We look at 7 crystals of space group P6_222. Their band gap and density were calculated with LDA. The code was CP2K.

```
crystal  band gap (eV)  density (g/cm³)
SiO2              6.99              2.5
VSi2              0.00              4.9
ZnS               1.55              4.8
MoC2              0.00              7.9
TiO2              3.40              2.3
CO2               6.35              3.1
GeO2              3.55              3.7
```

MoC2 has the highest density, at 7.9 g/cm³. TiO2 has the lowest, at 2.3 g/cm³. There is a tendency here. A larger band gap mostly means a lower density.

The tendency does not hold for CO2 and TiO2. The band gap is 6.35 eV for CO2 and 3.40 eV for TiO2. The density is 3.1 g/cm³ for CO2 and 2.3 g/cm³ for TiO2, so higher for CO2. The density in CO2 3.1 g/cm³, SiO2 2.5 g/cm³, GeO2 3.7 g/cm³ has no simple trend down the group. The mean density is 2.9 g/cm³ for the 4 crystals that contain oxygen, and 5.9 g/cm³ for the others.